**Table of electron affinity, effective hole mass and ionisation energy for sheets that contain gallium**

The following table contains the electron affinity, effective hole mass and ionisation energy of 8 sheets that contain gallium. These values were obtained by calculation with r2SCAN, run in GPAW.

\begin{tabular}{lrrr}
\hline
crystal & electron affinity (eV) & hole mass (mₑ) & ionisation energy (eV) \\
\hline
Ga3As2N & 4.27 & 0.6 & 4.93 \\
Ga3P2N & 3.58 & 0.7 & 5.12 \\
GaInTe2 & 3.85 & 2.7 & 5.57 \\
Ga8Te2Se5S & 3.67 & 2.1 & 5.92 \\
GaInSe2 & 4.09 & 3.4 & 6.16 \\
Ga8Se5S3 & 3.63 & 3.0 & 6.21 \\
Ga2SeS & 3.62 & 3.0 & 6.22 \\
GaSBr & 4.83 & 0.4 & 6.66 \\
\hline
\end{tabular}

Within this table, the effective hole mass showed no consistent dependence on the ionisation energy. No crystal in the table exceeded GaSBr in ionisation energy (6.66 eV), and none fell below Ga3As2N (4.93 eV).